The defect formation energy and maximum gap near the Fermi level of 14 point defects in crystals that contain phosphorus were calculated with LDA, using GPAW 26.7.0, and are collected in the table.

```json
[
  {"crystal": "NiSi3P4", "crystal structure": "I-42m", "defect": "Li interstitial, cell of 33 atoms", "defect formation energy (eV)": 0.294, "max. gap near the Fermi level (eV)": 0.268},
  {"crystal": "AlInAsP", "crystal structure": "Pmm2", "defect": "Al interstitial, cell of 33 atoms", "defect formation energy (eV)": 3.210, "max. gap near the Fermi level (eV)": 0.308},
  {"crystal": "K3P", "crystal structure": "P6_3/mmc", "defect": "P vacancy, cell of 23 atoms", "defect formation energy (eV)": 1.151, "max. gap near the Fermi level (eV)": 0.358},
  {"crystal": "BP", "crystal structure": "wurtzite", "defect": "B vacancy, cell of 35 atoms", "defect formation energy (eV)": 3.732, "max. gap near the Fermi level (eV)": 0.428},
  {"crystal": "GaP", "crystal structure": "R-3m", "defect": "P vacancy, cell of 27 atoms", "defect formation energy (eV)": 2.057, "max. gap near the Fermi level (eV)": 0.483},
  {"crystal": "Al6As5P", "crystal structure": "P3m1", "defect": "As vacancy (site 1 of 5), cell of 35 atoms", "defect formation energy (eV)": 3.909, "max. gap near the Fermi level (eV)": 0.642},
  {"crystal": "AlIn6P7", "crystal structure": "I-4m2", "defect": "In vacancy (site 2 of 3), cell of 27 atoms", "defect formation energy (eV)": 4.397, "max. gap near the Fermi level (eV)": 0.657},
  {"crystal": "Ba2PCl", "crystal structure": "R-3m", "defect": "P-on-Cl antisite, cell of 28 atoms", "defect formation energy (eV)": 4.456, "max. gap near the Fermi level (eV)": 0.662},
  {"crystal": "Al2In2As3P", "crystal structure": "R3m", "defect": "O interstitial, cell of 33 atoms", "defect formation energy (eV)": -2.072, "max. gap near the Fermi level (eV)": 0.666},
  {"crystal": "Al5AsP4", "crystal structure": "R3m", "defect": "P vacancy (site 1 of 4), cell of 29 atoms", "defect formation energy (eV)": 4.251, "max. gap near the Fermi level (eV)": 0.729},
  {"crystal": "Ga2AsP", "crystal structure": "Cmm2", "defect": "As-on-P antisite (site 2 of 2), cell of 32 atoms", "defect formation energy (eV)": 0.153, "max. gap near the Fermi level (eV)": 1.051},
  {"crystal": "Al3As2P", "crystal structure": "I-4m2", "defect": "P vacancy, cell of 29 atoms", "defect formation energy (eV)": 4.326, "max. gap near the Fermi level (eV)": 1.052},
  {"crystal": "Al2AsP", "crystal structure": "P-4m2", "defect": "Li interstitial, cell of 65 atoms", "defect formation energy (eV)": -0.039, "max. gap near the Fermi level (eV)": 1.077},
  {"crystal": "Al2InP3", "crystal structure": "I-4m2", "defect": "Al interstitial, cell of 31 atoms", "defect formation energy (eV)": 3.394, "max. gap near the Fermi level (eV)": 1.127}
]
```

The maximum gap near the Fermi level ranges from 0.268 eV for the Li interstitial in NiSi3P4 to 1.127 eV for the Al interstitial in Al2InP3. The table reveals no consistent connection between maximum gap near the Fermi level and defect formation energy.

Only neutral defects are treated, and their energies are referenced to the pure elements, with which atoms are exchanged.